The following data cover 7 crystals of two elements. Their minimum optical phonon frequency, volume per atom and maximum zone-centre phonon frequency without LO shift were calculated with SevenNet-l3i5, using SevenNet. The column of mean atomic mass follows directly from each formula rather than from the calculations.

```
crystal	min. optical phonon at Γ (cm⁻¹)	volume per atom (Å³)	mean atomic mass (u)	max. phonon at Γ, no LO shift (cm⁻¹)
Cr3B2 (P4/mbm)	136.1	9.0	35.5	716.20
Co5Ni (P2/m)	87.9	10.9	58.9	276.50
TiSi2 (Immm)	219.3	14.2	34.7	339.89
MoP (NiAs type)	109.5	14.5	63.5	403.96
PtSi (P2_13)	41.0	14.8	111.6	283.19
Hf2Cu (I4/mmm)	96.5	18.7	140.2	154.10
Sn9C (I-4)	33.9	31.2	108.0	356.14
```

There is a general tendency for a larger volume per atom to be accompanied by a higher mean atomic mass. One departure from the tendency involves TiSi2 and Cr3B2. Although TiSi2 has the larger volume per atom of the two, at 14.2 Å³ against 9.0 Å³, its mean atomic mass of 34.7 u is lower than the 35.5 u of Cr3B2. At 31.2 Å³, the volume per atom of Sn9C is the largest in the table. The volume per atom of Cr3B2, at 9.0 Å³, is the smallest.